Calculated net spin moment per atom and degree of spin polarisation near the Fermi level for crystals that contain arsenic

Here we list net spin moment per atom and degree of spin polarisation near the Fermi level for 7 crystals that contain arsenic. The calculations used LDA and were run in VASP. Before these calculations, all structures had been relaxed with PBEsol. Note on mean atomic mass: it is derived from the formula alone.

| crystal | structure | net moment per atom (μB) | mean atomic mass (u) | degree of spin polarisation (%) |
|---|---|---|---|---|
| SrMn2As2 | P-3m1 | 0.8 | 69.47 | 7.6 |
| Mn2As | P4/nmm | 1.6 | 61.60 | 12.5 |
| CaCo2As2 | I4/mmm | 0.2 | 61.56 | 14.8 |
| MnAlFeAs | P2_1 | 0.7 | 53.17 | 31.4 |
| Co2As | P4/nmm | 0.2 | 64.26 | 46.0 |
| MnAs | Pnma | 0.8 | 64.93 | 49.7 |
| Fe2As | P4/nmm | 1.0 | 62.20 | 58.5 |

Mn2As and CaCo2As2 are close in mean atomic mass, with 61.60 u and 61.56 u. Still, their values of net spin moment per atom are far apart, 1.6 μB and 0.2 μB. The net spin moment per atom does not follow the mean atomic mass in any clear way in these data. 4 crystals in the table contain manganese. Their mean net spin moment per atom is 1.0 μB, against 0.5 μB for the rest.